**Net spin moments per atom of crystals that contain oxygen**

Values: net spin moments per atom of 6 crystals that contain oxygen, obtained from PBEsol calculations run in PySCF. Structures: relaxed with r2SCAN before these calculations. The column of mean atomic mass is taken from the formula alone.

| crystal | structure | mean atomic mass (u) | net moment per atom (μB) |
|---|---|---|---|
| Ba2NbRuO6 | P4/mmm | 56.46 | 0.09 |
| ZrRuPb2O6 | Fm-3m | 70.27 | 0.00 |
| Sr2NbFeO6 | P4/mmm | 42.00 | 0.41 |
| Ba2NbRuO6 | Fm-3m | 56.46 | 0.00 |
| LaFeO3 | cubic perovskite | 48.55 | 0.68 |
| LiLa2FeO6 | R-3 | 43.66 | 0.30 |

In most pairs of crystals, the one with the larger net spin moment per atom has the lower mean atomic mass. Compare LaFeO3 and Sr2NbFeO6: the net spin moment per atom is 0.68 μB against 0.41 μB, so larger for LaFeO3, but the mean atomic mass of LaFeO3, 48.55 u, is higher than the 42.00 u of Sr2NbFeO6. The 3 crystals that contain ruthenium have a mean net spin moment per atom of 0.03 μB, the others one of 0.46 μB.